**Calculated bulk modulus and volume per atom of crystals of four elements**

These are calculated values, not measured ones: bulk modulus and volume per atom for 20 crystals of four elements, computed with PET-OMat-S using UPET 0.3.1. The mean atomic mass is given by the composition, so it does not come out of the calculations.

| crystal | structure | mean atomic mass (u) | bulk modulus (GPa) | volume per atom (Å³) |
|---|---|---|---|---|
| AlInB2N4 | P3m1 | 27 | 207.5 | 9.42 |
| Ti2RuC2N | P-3m1 | 39 | 271.8 | 9.91 |
| Al9CdCoMo | P-6m2 | 43 | 64.2 | 16.75 |
| ZrTiCrC | P-6m2 | 51 | 118.9 | 14.52 |
| NbMoCN | P3m1 | 54 | 304.1 | 10.90 |
| Cu2GeSe2S | Cmc2_1 | 65 | 63.1 | 21.04 |
| Ti3Al2W3C4 | P-3m1 | 66 | 199.8 | 12.47 |
| Co2Sb2PS | Pm | 71 | 119.4 | 16.98 |
| Al3In2SbAs4 | R3m | 73 | 54.4 | 27.18 |
| ScTaPb2O6 | C2/m | 74 | 152.4 | 13.70 |
| Si3Ge2Pb3C4 | Cm | 75 | 74.5 | 18.09 |
| VNiIr2Si4 | P4/mmm | 76 | 207.1 | 12.70 |
| WMoAs2P2 | Cm | 82 | 156.2 | 15.97 |
| Mg4In8SbAs3 | Cm | 85 | 31.1 | 26.07 |
| In2CuAgSe4 | Aem2 | 90 | 46.9 | 27.27 |
| CuRhSbAs | P3m1 | 91 | 101.8 | 18.23 |
| Rb2Mg2BiSb | P4mm | 92 | 18.4 | 36.02 |
| AlGaInSb3 | P3m1 | 96 | 42.0 | 32.25 |
| AlGa4In3Sb8 | Pm | 102 | 41.0 | 32.40 |
| YMgAuPb | F-43m | 129 | 66.4 | 23.66 |

Rb2Mg2BiSb sits at the low end with a bulk modulus of 18.4 GPa, and NbMoCN at the high end with 304.1 GPa. There is a tendency for the bulk modulus to be lower where the volume per atom is larger.

CuRhSbAs and Al9CdCoMo go against this: the volume per atom of CuRhSbAs is larger (18.23 Å³ against 16.75 Å³), yet its bulk modulus is higher (101.8 GPa against 64.2 GPa). Split the table into the 3 crystals that contain nitrogen and the others: the mean bulk modulus is 261.1 GPa for the first group and 91.6 GPa for the second.